Oxygen vacancies in crystals that contain oxygen: defect formation energy, outward shift of the neighbours, maximum shift of a host atom and gap between filled and empty levels

The table lists defect formation energy, outward shift of the neighbours, maximum shift of a host atom and gap between filled and empty levels for 10 oxygen vacancies in crystals that contain oxygen, calculated with PBE in GPAW.

| crystal | crystal structure | defect | defect formation energy (eV) | mean outward shift of neighbours (Å) | max. shift of a host atom (Å) | gap between filled and empty levels (eV) |
|---|---|---|---|---|---|---|
| Zr2SiGeO8 | Cmm2 | O vacancy (site 2 of 4), cell of 23 atoms | 3.50 | 0.0 | 0.37 | 1.8 |
| Ta2O5 | Pbam | O vacancy (site 3 of 3), cell of 27 atoms | 6.11 | -0.2 | 0.47 | 1.0 |
| GeSnO4 | Pmn2_1 | O vacancy (next to 3 Sn), cell of 23 atoms | 3.69 | 0.0 | 0.14 | 0.6 |
| AlInO3 | P6_3/mmc | O vacancy (4-fold site), cell of 29 atoms | 4.46 | 0.2 | 0.20 | 0.9 |
| NaScO2 | R-3m | O vacancy, cell of 27 atoms | 6.58 | 0.1 | 0.05 | 0.9 |
| SiO2 | P4_12_12 | O vacancy, cell of 23 atoms | 0.85 | -0.3 | 0.93 | 5.5 |
| MgGeO3 | Cm | O vacancy (site 3 of 6), cell of 29 atoms | 3.34 | 0.0 | 0.30 | 0.9 |
| NaAlO2 | R-3m | O vacancy, +1.2% biaxial strain in the (0001) plane, cell of 27 atoms | 6.53 | 0.0 | 0.01 | 2.8 |
| La5YO9 | P3m1 | O vacancy (site 2 of 9), cell of 44 atoms | 6.44 | 0.1 | 0.09 | 0.5 |
| GeO2 | P4_32_12 | O vacancy, cell of 23 atoms | 2.86 | -0.3 | 0.38 | 3.3 |

Of all entries, the O vacancy in NaScO2 has the highest defect formation energy (6.58 eV) and the O vacancy in SiO2 the lowest (0.85 eV). Crystals with a larger maximum shift of a host atom mostly have a lower defect formation energy. The O vacancy in Ta2O5 and the O vacancy in MgGeO3 break the pattern. The maximum shift of a host atom of the O vacancy in Ta2O5 is larger (0.47 Å against 0.30 Å), but its defect formation energy is higher (6.11 eV against 3.34 eV).